Volume per atom, formation energy and density of crystals that contain yttrium, calculated

Scope: 10 crystals that contain yttrium. Quantities: volume per atom, formation energy and density. All were calculated with r2SCAN in VASP.

| crystal | volume per atom (Å³) | formation energy (eV/atom) | density (g/cm³) |
|---|---|---|---|
| Y2ScAlO6 (P4/mmm) | 11.4 | −3.45 | 5.04 |
| YScGa2N4 (Cm) | 11.6 | −1.06 | 5.88 |
| YHO2 (P2_1/m) | 11.0 | −2.91 | 4.59 |
| Y3Mg3Ag2Hg (Amm2) | 23.6 | −0.18 | 5.91 |
| YSc3Al2N6 (Pmm2) | 11.1 | −1.76 | 4.53 |
| LaYMgO4 (I4mm) | 12.7 | −3.48 | 5.89 |
| Y3ScO6 (R-3) | 14.1 | −3.93 | 4.79 |
| YNbN2 (P6_3/mmc) | 12.2 | −1.71 | 7.15 |
| YPdSn (half-Heusler) | 24.1 | −0.94 | 7.20 |
| YNb5VSn6 (Cmm2) | 20.9 | −0.34 | 8.05 |

Crystals with a larger volume per atom mostly have a higher density as well. Y3ScO6 and YScGa2N4 do not fit. With 14.1 Å³ against 11.6 Å³, Y3ScO6 has the larger volume per atom. Its density, 4.79 g/cm³, is nonetheless lower than that of YScGa2N4, 5.88 g/cm³. Mean atomic mass in u, divided by volume per atom in Å³, times 1.6605, gives the density in g/cm³. For crystals that contain scandium (4 of them), the average density is 5.06 g/cm³. For the others it is 6.46 g/cm³.